**Summary of degrees of spin polarisation near the Fermi level across crystals that contain cobalt**

The table lists degrees of spin polarisation near the Fermi level for 8 crystals that contain cobalt, calculated with r2SCAN in the unnamed code. Relaxation was done separately, with LDA, ahead of these calculations. The mean atomic mass follows directly from the formula and is not a calculated value.

| crystal | structure | mean atomic mass (u) | degree of spin polarisation (%) |
|---|---|---|---|
| AlCo2Mo | Heusler | 60 | 92 |
| Co2Ni2Pd | I4mm | 68 | 64 |
| Co3Pd | Pmm2 | 71 | 63 |
| Co4Ni3Cu | Pmmm | 59 | 60 |
| Co5Pd2Pt | P3m1 | 88 | 57 |
| CoNi2O3 | Immm | 37 | 21 |
| CoNiC2 | P4/mmm | 35 | 12 |
| CoNiPt2Si2 | R-3m | 94 | 11 |

The degree of spin polarisation near the Fermi level ranges from 11 % for CoNiPt2Si2 to 92 % for AlCo2Mo. The degree of spin polarisation near the Fermi level and the mean atomic mass show no clear relation in this table. Crystals that contain nickel, 5 in all, show a mean degree of spin polarisation near the Fermi level of 34 %. For the others the mean is 71 %.